Table of band gap, ionisation energy and electron affinity for films with (100) faces that contain oxygen

The band gap, ionisation energy and electron affinity shown here for 17 films with (100) faces that contain oxygen are calculated values. CP2K was used, with PBEsol as the method. Prior to these calculations, the structures were relaxed with r2SCAN.

```
crystal           crystal structure    film  band gap (eV)  ionisation energy (eV)  electron affinity (eV)
Sr2TaGaO6(100)                 I4/m   5.5 Å          3.367                     4.9                     1.5
In2O3(100)                     C2/m  11.6 Å          0.667                     6.5                     5.8
Hf2N2O(100)                    C2/m   4.4 Å          1.657                     4.9                     3.3
LaCuSeO(100)                 P4/nmm   4.0 Å          1.147                     4.0                     2.8
MgTaNbO6(100)               P-42_1m   9.5 Å          2.825                     8.0                     5.2
KLaTiO4(100)                 P4/nmm   5.7 Å          2.354                     4.2                     1.9
BaSrCa2Sb2O(100)               I4mm   4.8 Å          0.880                     2.4                     1.5
Sr2MgWO6(100)                  I4/m   5.5 Å          2.787                     4.9                     2.2
GeSnO4(100)                   I-4m2   3.9 Å          2.227                     7.5                     5.3
CaCu2O3(100)                   Pmmn   4.1 Å          0.299                     4.8                     4.5
Sr2ZrTiO6(100)                 I4/m  11.2 Å          2.933                     6.3                     3.3
MgBi2O6(100)               P4_2/mnm   7.3 Å          0.680                     7.8                     7.1
SrZrO3(100)                    Pnma   8.7 Å          3.563                     5.8                     2.3
Li2MgZrO4(100)                I-4m2   8.4 Å          3.851                     5.5                     1.6
Ba2SnPbO6(100)                 I4/m   8.9 Å          0.316                     6.0                     5.7
HfO2(100)                    rutile  12.0 Å          4.070                     7.7                     3.6
ZrHf3O8(100)                   Cmmm  10.3 Å          2.714                     7.1                     4.4
```

Of all crystals in the table, BaSrCa2Sb2O(100) has the lowest ionisation energy (2.4 eV) and MgTaNbO6(100) the highest (8.0 eV). When the crystals are compared by ionisation energy, those with the higher values are mostly found to have a larger electron affinity too. This does not hold for every pair. SrZrO3(100) has a higher ionisation energy than CaCu2O3(100) (5.8 eV against 4.8 eV), but a smaller electron affinity (2.3 eV against 4.5 eV).